## Calculated values of net spin moment per atom and mean nearest-neighbour distance for crystals of space group Cmc2_1

I ran PBE calculations in VASP for 10 crystals of space group Cmc2_1, and the table gives the net spin moment per atom and mean nearest-neighbour distance that came out of them.

```
crystal  net moment per atom (μB)  mean nearest-neighbour distance (Å)
CoO                           0.0                                1.935
MnS                           0.0                                2.368
NiO                           0.0                                1.919
TiTaO4                        0.2                                1.939
BaCuF4                        0.2                                2.123
MgCu2O3                       0.3                                1.968
TaVO4                         0.3                                1.938
Co3Ru                         1.0                                2.491
Co3Ir                         1.3                                2.524
Co3Rh                         1.4                                2.515
```

As a tendency, the mean nearest-neighbour distance and the net spin moment per atom rise together in this table. Compare MnS with TaVO4. Although MnS has the larger mean nearest-neighbour distance, 2.368 Å against 1.938 Å, its net spin moment per atom of 0.0 μB is smaller than that of TaVO4, 0.3 μB. The mean net spin moment per atom is 0.9 μB for the 4 crystals that contain cobalt and 0.2 μB for all other crystals here.